Calculated density and volume per atom of 20 crystals of two elements are given below. Method: PBEsol. Program: VASP. Mean atomic mass is fixed by the formula and is not a calculated quantity.

<table>
<tr><th>crystal</th><th>density (g/cm³)</th><th>mean atomic mass (u)</th><th>volume per atom (Å³)</th></tr>
<tr><td>FeB4 (Pnnm)</td><td>4.67</td><td>19.82</td><td>7.0</td></tr>
<tr><td>VH (wurtzite)</td><td>5.30</td><td>25.98</td><td>8.1</td></tr>
<tr><td>CuO2 (fluorite)</td><td>5.85</td><td>31.85</td><td>9.0</td></tr>
<tr><td>B6As (R-3m)</td><td>3.61</td><td>19.97</td><td>9.2</td></tr>
<tr><td>Ti2C (Fd-3m)</td><td>4.58</td><td>35.91</td><td>13.0</td></tr>
<tr><td>CdCu3 (Cu3Au type)</td><td>9.39</td><td>75.76</td><td>13.4</td></tr>
<tr><td>Hf2C (I4/mcm)</td><td>14.31</td><td>123.00</td><td>14.3</td></tr>
<tr><td>Ga2O (P-3m1)</td><td>5.76</td><td>51.81</td><td>14.9</td></tr>
<tr><td>Ta3Si (Fm-3m)</td><td>14.48</td><td>142.73</td><td>16.4</td></tr>
<tr><td>TiSe (NiAs type)</td><td>6.37</td><td>63.42</td><td>16.5</td></tr>
<tr><td>Ag2Au (I4/mmm)</td><td>13.56</td><td>137.57</td><td>16.8</td></tr>
<tr><td>Ga3P (Cu3Au type)</td><td>5.77</td><td>60.04</td><td>17.3</td></tr>
<tr><td>MgS (I4mm)</td><td>2.69</td><td>28.18</td><td>17.4</td></tr>
<tr><td>PtAs2 (Pa-3)</td><td>10.70</td><td>114.97</td><td>17.9</td></tr>
<tr><td>LaNb2 (cubic Laves)</td><td>8.13</td><td>108.24</td><td>22.1</td></tr>
<tr><td>Mo3Te4 (R-3)</td><td>7.66</td><td>114.04</td><td>24.7</td></tr>
<tr><td>PbS (rock salt)</td><td>7.72</td><td>119.63</td><td>25.7</td></tr>
<tr><td>KZn (Fd-3m)</td><td>2.93</td><td>52.24</td><td>29.6</td></tr>
<tr><td>HgTe (P3_121)</td><td>9.10</td><td>164.09</td><td>29.9</td></tr>
<tr><td>RbBr (P6_3/mmc)</td><td>2.76</td><td>82.69</td><td>49.7</td></tr>
</table>

Mean atomic mass and density tend to rise together: where mean atomic mass is higher, density is mostly higher. The tendency does not hold for RbBr and CuO2. Although the mean atomic mass of RbBr (82.69 u) is higher than that of CuO2 (31.85 u), its density (2.76 g/cm³) is lower than that of CuO2 (5.85 g/cm³). RbBr has heavier atoms than CuO2 yet the lower density. With density equal to mean atomic mass over volume per atom, the explanation is the space each atom of RbBr occupies, 49.7 Å³ against 9.0 Å³.